Net spin moments per atom for a set of crystals that contain vanadium

The 16 crystals that contain vanadium in the table are listed with their net spin moments per atom. These were obtained from calculations with PBEsol in GPAW 26.7.0. The geometries come from an earlier relaxation with PBE. Unlike the other columns, the mean atomic mass is fixed by the chemical formula.

```
crystal,mean atomic mass (u),net moment per atom (μB)
V4AlTe8 (F-43m),96.27,0.511
VCrO4 (Cmmm),27.82,0.500
LiV2O4 (P2/m),24.69,0.420
NbVO4 (Imm2),34.64,0.331
NbV2MoO8 (Pmmm),34.89,0.310
TaVSe4 (Cmmm),91.30,0.285
HfV2MoSe8 (Cmmm),84.01,0.207
Nb3VO8 (P2/m),38.14,0.205
NaVP2S7 (C2),32.75,0.182
Ti2NbVO8 (Immm),30.63,0.167
VInSnC (P3m1),74.12,0.141
TaNb2VSe8 (Cmmm),87.46,0.115
Hf3VCN3 (Amm2),80.06,0.090
HfTi2VO8 (Cmm2),37.76,0.083
NaLiVO2 (Cm),22.57,0.000
VWSb2 (P-6m2),119.58,0.000
```

Sorting by the net spin moment per atom does not give any clear pattern in the mean atomic mass. The net spin moment per atom is almost equal for HfV2MoSe8 and Nb3VO8, at 0.207 μB and 0.205 μB. Their mean atomic mass differs clearly: 84.01 u against 38.14 u.